**The Young's modulus, effective hole mass and electronic permittivity of crystals that contain beryllium, calculated**

Listed below are 14 crystals that contain beryllium with their Young's modulus, effective hole mass and electronic permittivity. All values were calculated with PBEsol, using the unnamed plane-wave code.

| crystal | structure | Young's modulus (GPa) | hole mass (mₑ) | electronic relative permittivity |
|---|---|---|---|---|
| BeGeN2 | I-42d | 351.77 | 0.54 | 5.319 |
| Be2GaCuS4 | I-42m | 126.33 | 0.55 | 6.736 |
| Zn3BeS4 | P-43m | 103.88 | 0.45 | 5.911 |
| Zn3Be2SeS4 | R3m | 101.70 | 0.41 | 6.048 |
| Zn3BeSeS3 | R3m | 98.73 | 0.44 | 6.183 |
| Zn4BeSe5 | I-4 | 84.45 | 0.27 | 7.104 |
| Be4CdTe5 | I-4m2 | 79.61 | 0.31 | 7.881 |
| BeAg2GeS4 | I-4 | 65.15 | 0.50 | 7.847 |
| Be2Cd2Te3Se | C2 | 64.70 | 0.24 | 8.109 |
| MgBe4CdTe6 | P3 | 64.17 | 0.36 | 7.417 |
| ZnBeCdTe3 | Cc | 60.74 | 0.23 | 8.528 |
| Li2BeSnS4 | I-4 | 56.46 | 0.64 | 5.297 |
| Mg3Be2CdTe6 | Cm | 44.46 | 0.40 | 6.768 |
| Na2BeSnS4 | I-4 | 33.15 | 0.63 | 5.031 |

The Young's modulus and the electronic permittivity appear unrelated across this table. BeGeN2 has the highest Young's modulus in the table, at 351.77 GPa, and Na2BeSnS4 the lowest, at 33.15 GPa.